Calculated with PBE in FLEUR MaX-R8.1, the density of states near the Fermi level and Fermi velocity of 12 crystals of space group P-3m1 that contain silver are collected in the table below. Relaxation of the structures had been done with PBEsol in advance. No calculation is involved in the mean atomic mass, which is taken from the formula.

\begin{tabular}{lrrr}
\hline
crystal & DOS within 0.2 eV of the Fermi level (states/eV per atom) & mean Fermi velocity (×10⁵ m/s) & mean atomic mass (u) \\
\hline
AgAu3 & 0.280 & 12.72 & 175 \\
AgAu2 & 0.270 & 12.89 & 167 \\
InAg2Au & 0.295 & 10.45 & 132 \\
AgSn3 & 0.494 & 9.27 & 116 \\
In3Ag & 0.443 & 10.41 & 113 \\
Ag3Sn & 0.293 & 11.17 & 111 \\
InAg3 & 0.298 & 10.75 & 110 \\
GaAg3 & 0.280 & 10.54 & 98 \\
AgAuO2 & 0.600 & 2.63 & 84 \\
TiAg & 0.868 & 2.41 & 78 \\
Al2CuAg & 0.386 & 10.04 & 56 \\
Al3Ag & 0.331 & 10.84 & 47 \\
\hline
\end{tabular}

As a rule, a higher Fermi velocity goes with a lower density of states near the Fermi level in this table, though not in every case. One exception is Al3Ag: its Fermi velocity is higher than that of InAg2Au (10.84 ×10⁵ m/s against 10.45 ×10⁵ m/s), yet its density of states near the Fermi level is higher (0.331 states/eV per atom against 0.295 states/eV per atom).